# Table of density and mean nearest-neighbour distance for crystals that contain silicon

For 8 crystals that contain silicon, the table gives the density and mean nearest-neighbour distance as calculated with r2SCAN in VASP.

\begin{tabular}{lrrr}
\hline
crystal & structure & density (g/cm³) & mean nearest-neighbour distance (Å) \\
\hline
NiIrSi2 & P4mm & 10.057 & 2.352 \\
Ti3Pd3Si2Ge & P-62m & 7.225 & 2.516 \\
TaVSi4 & C2/m & 7.005 & 2.575 \\
HfTi2MoSi4 & Pmm2 & 6.469 & 2.566 \\
SiGe2SnO8 & Pmm2 & 6.019 & 1.846 \\
Ti2SiN & R-3m & 4.557 & 2.236 \\
LiSi2N3 & Cmc2\_1 & 3.009 & 1.767 \\
SiO2 & R32 & 2.082 & 1.614 \\
\hline
\end{tabular}

At the extremes of density stand NiIrSi2 with 10.057 g/cm³ and SiO2 with 2.082 g/cm³. Where the mean nearest-neighbour distance is larger, the density is mostly higher too. The tendency does not hold for TaVSi4 and NiIrSi2: the mean nearest-neighbour distance of TaVSi4 is larger (2.575 Å against 2.352 Å), but its density, 7.005 g/cm³, is lower than that of NiIrSi2, 10.057 g/cm³.

These calculations say nothing about whether all the crystals can be made. Some of them exist only on paper.